**Table of c-axis product of resistivity and mean free path, formation energy, density of states near the Fermi level and basal-plane Drude plasma energy for crystals that contain palladium**

For 12 crystals that contain palladium, the table gives the c-axis product of resistivity and mean free path, formation energy, density of states near the Fermi level and basal-plane Drude plasma energy as calculated with r2SCAN in the unnamed code.

| crystal | structure | c-axis product of resistivity and mean free path (×10⁻¹⁶ Ω m²) | formation energy (eV/atom) | DOS within 0.2 eV of the Fermi level (states/eV per atom) | basal-plane Drude plasma energy (eV) |
|---|---|---|---|---|---|
| Zr2PdSb3 | P-4m2 | 77.13 | -0.6727 | 0.460 | 4.600 |
| Pd4SiGe | P4/mmm | 6.87 | -0.5408 | 0.318 | 5.766 |
| InPd3 | I4/mmm | 9.52 | -0.5028 | 0.362 | 5.588 |
| Ti2Pd | I4/mmm | 14.41 | -0.4666 | 0.581 | 4.848 |
| InAuPd2Sn | P3m1 | 14.11 | -0.4132 | 0.378 | 6.816 |
| CuPdSn2 | P-3m1 | 12.92 | -0.2474 | 0.316 | 7.883 |
| CuAuPdSn2 | P3m1 | 19.49 | -0.1606 | 0.325 | 6.577 |
| InAgAuPd | P3m1 | 13.64 | -0.1581 | 0.285 | 6.330 |
| Pd5Mo | P-62m | 13.03 | -0.0508 | 0.936 | 3.029 |
| Pd3Mo | I4/mmm | 21.50 | -0.0361 | 0.711 | 5.545 |
| InCuPd2 | P3m1 | 16.50 | -0.0360 | 0.417 | 5.861 |
| Pd2W | I4/mmm | 27.69 | 0.1218 | 0.650 | 2.015 |

Where the density of states near the Fermi level is higher, the basal-plane Drude plasma energy is usually lower. One exception is InAuPd2Sn compared with Pd4SiGe: a higher density of states near the Fermi level (0.378 states/eV per atom against 0.318 states/eV per atom), but a higher basal-plane Drude plasma energy (6.816 eV against 5.766 eV). Pd3Mo and Zr2PdSb3 are another exception: Pd3Mo has the higher density of states near the Fermi level (0.711 states/eV per atom against 0.460 states/eV per atom), but its basal-plane Drude plasma energy is higher (5.545 eV against 4.600 eV). At 0.936 states/eV per atom, the density of states near the Fermi level of Pd5Mo is the highest in the table. At 0.285 states/eV per atom, that of InAgAuPd is the lowest. The density of states near the Fermi level averages 0.329 states/eV per atom among the 3 crystals that contain gold and 0.528 states/eV per atom among the rest.